For this screening we calculated the mean nearest-neighbour distance and formation energy of 8 crystals of space group C2/m that contain sulfur using PET-OMat-S as implemented in UPET, and the results are collected in the table. The mean atomic mass listed for each crystal is fixed by its formula and is not an outcome of the calculations.

| crystal | mean atomic mass (u) | mean nearest-neighbour distance (Å) | formation energy (eV/atom) |
|---|---|---|---|
| SnPb4Se4S | 129.5 | 3.0312 | -0.535 |
| MnPbS2 | 81.6 | 2.7232 | -0.488 |
| MnSnS2 | 59.4 | 2.6936 | -0.441 |
| MnGeS2 | 47.9 | 2.6229 | -0.359 |
| Sc2S3 | 37.2 | 2.5645 | -1.920 |
| Zr2PtSnS8 | 62.7 | 2.4836 | -0.917 |
| LiVS2 | 30.5 | 2.4310 | -1.103 |
| ZnCuS2 | 48.3 | 2.3349 | -0.288 |

The mean nearest-neighbour distance spans from 2.3349 Å for ZnCuS2 up to 3.0312 Å for SnPb4Se4S. The mean nearest-neighbour distance and the mean atomic mass follow each other fairly well. A larger mean nearest-neighbour distance usually means a higher mean atomic mass. An exception to this trend shows up with MnGeS2 and Zr2PtSnS8. Although MnGeS2 has the larger mean nearest-neighbour distance of the two (2.6229 Å against 2.4836 Å), its mean atomic mass is lower, at 47.9 u against 62.7 u. Moving down a group changes the mean nearest-neighbour distance in a steady upward way here: MnGeS2 2.6229 Å, MnSnS2 2.6936 Å, MnPbS2 2.7232 Å.